**Computed net spin moment per atom, density and minimum direct gap for crystals of space group R3c**

Calculations with PBEsol, carried out in VASP 6.6.1, provide the net spin moment per atom, density and minimum direct gap of the 8 crystals of space group R3c listed in the table below.

```
crystal  net moment per atom (μB)  density (g/cm³)  minimum direct gap (eV)
ScCrO3                       0.00             4.66                     1.50
CrSbO3                       0.00             6.30                     1.48
CrBiO3                       0.00             8.87                     1.26
HfNiO3                       0.00             8.70                     1.25
ZrNiO3                       0.00             5.96                     1.23
TiNiO3                       0.00             5.25                     1.01
TiVO3                        0.00             4.91                     0.49
NiSnO3                       0.00             6.88                     0.23
```

Within this table, the density and the minimum direct gap show no clear relation to each other.